**Mean nearest-neighbour distance, density and lattice parameter c across crystals of space group P6mm**

We ran PBEsol calculations in VASP on 8 crystals of space group P6mm, and what you see in the table are the resulting mean nearest-neighbour distance, density and lattice parameter c.

```
crystal,mean nearest-neighbour distance (Å),density (g/cm³),c (Å)
BaLaAl2Si2,2.79,4.2,9.24
Ni2HgSn,2.59,10.8,8.61
ZrCo6SiGe5,2.41,8.5,7.67
HfCo6SiGe5,2.41,9.4,7.67
TlW6O18,1.95,7.3,7.62
TiCo6SiGe5,2.41,8.2,7.62
NbCo6Si3Ge3,2.36,8.0,7.55
TiCo6Si3Ge3,2.36,7.5,7.52
```

For mean nearest-neighbour distance, the two ends are BaLaAl2Si2 at 2.79 Å and TlW6O18 at 1.95 Å. There's a tendency here. Where the lattice parameter c is larger, the mean nearest-neighbour distance is usually larger as well. Not every crystal fits, though. TlW6O18 has a lattice parameter c of 7.62 Å against 7.55 Å for NbCo6Si3Ge3, but its mean nearest-neighbour distance, at 1.95 Å, is smaller than the 2.36 Å of NbCo6Si3Ge3.